Data on point defects in crystals that contain gallium: outward shift of the neighbours, defect formation energy and maximum shift of a host atom

The values in this table are calculated outward shift of the neighbours, defect formation energy and maximum shift of a host atom for 13 point defects in crystals that contain gallium, obtained with SevenNet-l3i5+D3(BJ) as implemented in SevenNet.

```
crystal      crystal structure                                                                         defect  mean outward shift of neighbours (Å)  defect formation energy (eV)  max. shift of a host atom (Å)
Al2Ga5InN8               I-4m2                              Al-on-Ga antisite (site 1 of 2), cell of 32 atoms                                -0.053                        -1.821                          0.053
AlGaSbP                     Cm  P-on-Sb antisite, −1.5% biaxial strain in the (10-10) plane, cell of 36 atoms                                -0.200                        -0.850                          0.248
AlGaCu2O4                P-3m1                                            Ga-on-Cu antisite, cell of 32 atoms                                 0.009                        -0.344                          0.066
GaIn3Te2Se2               P3m1                             In-on-Te antisite (next to 3 In), cell of 32 atoms                                -0.182                         1.269                          0.198
GaIn5Sb2P4                C222                                             In-on-P antisite, cell of 24 atoms                                 0.178                         1.539                          0.222
Al5GaN6                   P31m                              Ga-on-Al antisite (site 1 of 2), cell of 36 atoms                                 0.051                         1.905                          0.058
Ga2TeSe                 P6_3mc                                                   Te vacancy, cell of 31 atoms                                -0.370                         1.976                          0.390
GaIn3Se2S2                 R3m                                      S vacancy (site 2 of 2), cell of 31 atoms                                -0.141                         2.004                          0.143
AlGaS3                    C2/m                            S vacancy (next to 3 Al and 1 Ga), cell of 29 atoms                                -0.052                         2.856                          0.980
Al4GaP5                    R3m                                      P vacancy (site 2 of 5), cell of 29 atoms                                -0.243                         3.272                          0.326
Cs2LiGaF6                P-3m1                                                    F vacancy, cell of 29 atoms                                 0.139                         5.072                          0.230
AlGaO3                    C2/m                            O vacancy (next to 1 Al and 3 Ga), cell of 29 atoms                                -0.099                         6.440                          0.336
Ga4CdO7                   C2/c                                     Ga vacancy (site 2 of 2), cell of 23 atoms                                 0.102                         9.698                          0.509
```

The S vacancy in AlGaS3 has the largest maximum shift of a host atom, 0.980 Å, while the Al-on-Ga antisite in Al2Ga5InN8 has the smallest, 0.053 Å. A larger maximum shift of a host atom is, as a rule, accompanied by a higher defect formation energy. The tendency does not hold for the P-on-Sb antisite in AlGaSbP and the Ga-on-Al antisite in Al5GaN6. Although the maximum shift of a host atom of the P-on-Sb antisite in AlGaSbP, 0.248 Å, is larger than that of the Ga-on-Al antisite in Al5GaN6, 0.058 Å, its defect formation energy of -0.850 eV is lower than the 1.905 eV of the Ga-on-Al antisite in Al5GaN6. Each defect is neutral, and its energy assumes that atoms are exchanged with the pure elements.